## Crystals that contain aluminium: transverse speed of sound and basal-plane Drude plasma energy

The table lists transverse speed of sound and basal-plane Drude plasma energy for 19 crystals that contain aluminium, calculated at the PBEsol level with the unnamed code.

```
crystal   structure  transverse speed of sound (km/s)  basal-plane Drude plasma energy (eV)
NbAl2Ru       I-4m2                             2.839                                 2.784
TiNbAlW        P4mm                             2.898                                 3.063
TaAl3Ru2       P4mm                             3.493                                 3.190
TiTaAlRh       P4mm                             3.002                                 3.809
AlCuRu2       I-4m2                             2.749                                 4.279
Hf2AlCu      P4/mmm                             2.279                                 4.620
V2AlC           R3m                             5.274                                 4.719
NbAl3Ni2     P4/mmm                             3.724                                 4.853
TiTaAl2      P4/mmm                             3.107                                 5.096
ZrTaAl2      P4/mmm                             2.893                                 5.290
AlNiRuMo       P4mm                             3.495                                 5.363
NbAlCuRh       P4mm                             3.299                                 5.474
Al3CuRu2     P4/mmm                             3.752                                 5.677
AlRh      NiAs type                             3.110                                 5.940
Al3Cu2Ru     P4/mmm                             3.608                                 6.007
AlCuPt         P3m1                             2.284                                 6.593
Al2RhIr        P3m1                             2.524                                 6.720
Al2NiCu      P4/mmm                             3.399                                 6.858
AlCu2Pt       P-3m1                             2.520                                 7.294
```

The transverse speed of sound is highest for V2AlC, at 5.274 km/s, and lowest for Hf2AlCu, at 2.279 km/s. No clear trend links the basal-plane Drude plasma energy to the transverse speed of sound for these crystals.